## Computed band gap and lattice parameter a of crystals of space group P-3m1 that contain arsenic

This table gives the band gap and lattice parameter a of 10 crystals of space group P-3m1 that contain arsenic. The values come from r2SCAN calculations run in GPAW 26.7.0.

\begin{tabular}{lrr}
\hline
crystal & band gap (eV) & a (Å) \\
\hline
CaBe2As2 & 0.979 & 3.881 \\
SrCu2As2 & 0.000 & 4.059 \\
SrMg2As2 & 1.745 & 4.416 \\
SrCd2As2 & 0.657 & 4.474 \\
V4AsPC2 & 0.000 & 3.094 \\
BaCd2As2 & 0.653 & 4.548 \\
CaCd2As2 & 0.750 & 4.406 \\
SbAs2Te2S & 0.000 & 3.817 \\
CaZn2As2 & 0.878 & 4.144 \\
As2O3 & 0.980 & 3.560 \\
\hline
\end{tabular}

In this table, the lattice parameter a does not follow the band gap in any clear way. The lattice parameter a ranges from 3.094 Å for V4AsPC2 to 4.548 Å for BaCd2As2.